### Calculated density of states near the Fermi level and mean nearest-neighbour distance of crystals that contain silicon

Below are 6 crystals that contain silicon. Their density of states near the Fermi level and mean nearest-neighbour distance come from calculations with PBEsol in VASP. Unlike the other columns, the mean atomic mass is not calculated. It is taken from the formula.

| crystal | structure | DOS within 0.2 eV of the Fermi level (states/eV per atom) | mean nearest-neighbour distance (Å) | mean atomic mass (u) |
|---|---|---|---|---|
| Cu2HgSiTe3Se | Cm | 0.031 | 2.48 | 102.19 |
| Cu2Au3Pd2Si3 | P2/m | 0.318 | 2.46 | 101.51 |
| DyMn2Si2 | I4/mmm | 1.688 | 2.46 | 65.71 |
| CoSi | CsCl type | 0.894 | 2.38 | 43.51 |
| NiSi2 | CdI2 type | 0.289 | 2.35 | 38.29 |
| Si2C | I4_1/amd | 0.221 | 1.91 | 22.73 |

There is a trend in the table. Crystals with a higher mean atomic mass tend to have a larger mean nearest-neighbour distance. The largest mean nearest-neighbour distance belongs to Cu2HgSiTe3Se, with 2.48 Å. The smallest mean nearest-neighbour distance belongs to Si2C, with 1.91 Å.